Calculated values of the outward shift of the neighbours, maximum shift of a host atom and defect formation energy for 12 point defects in crystals that contain tungsten are summarized below. The calculations used PET-OMAD-S as implemented in UPET 0.3.1.

\begin{tabular}{lrrrrr}
\hline
crystal & crystal structure & defect & mean outward shift of neighbours (Å) & max. shift of a host atom (Å) & defect formation energy (eV) \\
\hline
Ta2W2Si5Ge3 & Pm & Ta vacancy (next to 3 Ge and 7 Si), cell of 23 atoms & -0.052 & 0.2 & 3.24 \\
WMoSi2Ge2 & P4mm & Ge vacancy (next to 1 Mo, 5 Si and 4 W), cell of 23 atoms & -0.047 & 0.2 & 1.92 \\
W3MoSi8 & Pmmm & W vacancy (site 1 of 2), cell of 23 atoms & -0.042 & 0.0 & 3.45 \\
W5Si6Ge4 & Cm & Ge vacancy (site 2 of 4), cell of 29 atoms & -0.040 & 0.2 & 1.53 \\
ReW3 & Pm-3n & Re vacancy, cell of 31 atoms & -0.036 & 0.0 & 3.91 \\
Al10WMo & P312 & Al vacancy (site 3 of 5), cell of 35 atoms & -0.031 & 0.1 & 1.57 \\
W2Mo & CdI2 type & Mo vacancy, cell of 26 atoms & -0.023 & 0.0 & 3.33 \\
NbW2 & I4/mmm & W-on-Nb antisite, cell of 27 atoms & -0.019 & 0.0 & -0.04 \\
Ta3WMo3 & R3m & Ta vacancy (site 3 of 3), cell of 27 atoms & -0.018 & 0.1 & 4.36 \\
WSi2 & I4/mmm & W-on-Si antisite, −1.2\% biaxial strain in the (001) plane, cell of 27 atoms & 0.020 & 0.0 & 2.56 \\
TiWPC & P-6m2 & C vacancy, cell of 31 atoms & 0.022 & 0.1 & 1.22 \\
W2MoSi4Ge2 & Cm & Si-on-W antisite (next to 10 Si), cell of 27 atoms & 0.039 & 0.1 & 4.07 \\
\hline
\end{tabular}

The maximum shift of a host atom does not follow the defect formation energy in any evident way here.

The defects are neutral, and their energies are given for atoms exchanged with the pure elements.